Computed Young's modulus, formation energy and Debye temperature of crystals of two elements

The table lists the Young's modulus, formation energy and Debye temperature of 18 crystals of two elements, calculated at the PBE level with VASP.

```
crystal             Young's modulus (GPa)  formation energy (eV/atom)  elastic Debye temperature (K)
MoC (WC type)                      595.54                       −0.19                         804.49
WSi2 (P6_222)                      361.94                       −0.27                         536.83
WMo (Cmme)                         348.02                        0.00                         401.25
WMo2 (Fmmm)                        330.60                        0.00                         412.58
TaMo3 (Fm-3m)                      281.19                       −0.11                         393.82
YN (NiAs type)                     215.98                       −1.38                         521.98
YB6 (Pm-3m)                        215.36                       −0.40                         734.87
Si9C (I-4)                         178.24                        0.06                         688.09
Ta3Mo (Fm-3m)                      174.82                       −0.06                         265.88
Ta7Nb (Im-3m)                      159.95                        0.01                         248.28
Al3Co (Cu3Au type)                 153.82                       −0.22                         519.50
GaP (wurtzite)                     124.65                       −0.41                         425.28
ZnO (P4_2/mnm)                      93.88                       −1.41                         366.50
LiPd (CsCl type)                    78.46                       −0.42                         288.42
HfCu (CsCl type)                    70.70                       −0.09                         191.12
SnTe (rock salt)                    67.10                       −0.29                         215.98
BaF2 (fluorite)                     63.00                       −3.87                         273.75
PdSe2 (Pa-3)                        50.34                       −0.26                         195.42
```

The highest Young's modulus in the table, 595.54 GPa, belongs to MoC, and the lowest, 50.34 GPa, to PdSe2. In general, the Debye temperature is higher where the Young's modulus is higher, although the relation is not strict. One departure from the trend concerns WMo and Si9C: the Young's modulus of WMo is higher (348.02 GPa versus 178.24 GPa), yet its Debye temperature (401.25 K) is lower than that of Si9C (688.09 K). Likewise, TaMo3 does not follow the trend when compared with Al3Co: its Young's modulus is higher (281.19 GPa against 153.82 GPa), whereas its Debye temperature, at 393.82 K, is lower than the 519.50 K of Al3Co. The comparison of Si9C with Ta3Mo is instructive: the Young's modulus is practically equal (178.24 GPa versus 174.82 GPa), while the Debye temperature differs clearly (688.09 K versus 265.88 K). For the 5 entries that contain molybdenum, the mean Young's modulus amounts to 346.03 GPa, as against 141.03 GPa for the rest.